Calculations with PET-OMat-S in UPET 0.3.1 supplied the mean nearest-neighbour distance and formation energy of the 12 crystals of space group P-3m1 shown in the table.

| crystal | mean nearest-neighbour distance (Å) | formation energy (eV/atom) |
|---|---|---|
| Al6Co3Ni2Ag | 2.4731 | -0.453 |
| Ni2CuAuSn2 | 2.6399 | -0.073 |
| ZrMoN2 | 2.2269 | -0.874 |
| TiAl2 | 2.8345 | -0.163 |
| TiNbAlC | 2.3376 | -0.636 |
| AuPtSn2 | 2.7695 | -0.378 |
| Al3Fe2Ni | 2.4648 | -0.460 |
| FeCoSi | 2.3863 | -0.416 |
| NiMoP2 | 2.3384 | -0.532 |
| SrZn2Sb2 | 2.8617 | -0.474 |
| GeSn2 | 2.7018 | 0.044 |
| Sc5RuN6 | 2.2254 | -1.570 |

Of all entries, the highest formation energy belongs to GeSn2 (0.044 eV/atom) and the lowest formation energy to Sc5RuN6 (-1.570 eV/atom). A larger mean nearest-neighbour distance tends to go with a higher formation energy, although not in every case. SrZn2Sb2 has a larger mean nearest-neighbour distance than Ni2CuAuSn2 (2.8617 Å against 2.6399 Å), yet its formation energy is lower, at -0.474 eV/atom against -0.073 eV/atom. A close match in mean nearest-neighbour distance between ZrMoN2 (2.2269 Å) and Sc5RuN6 (2.2254 Å) does not extend to the formation energy, which is -0.874 eV/atom and -1.570 eV/atom respectively. Averaged over the 3 crystals that contain tin, the formation energy is -0.136 eV/atom, compared with -0.620 eV/atom for the remaining entries.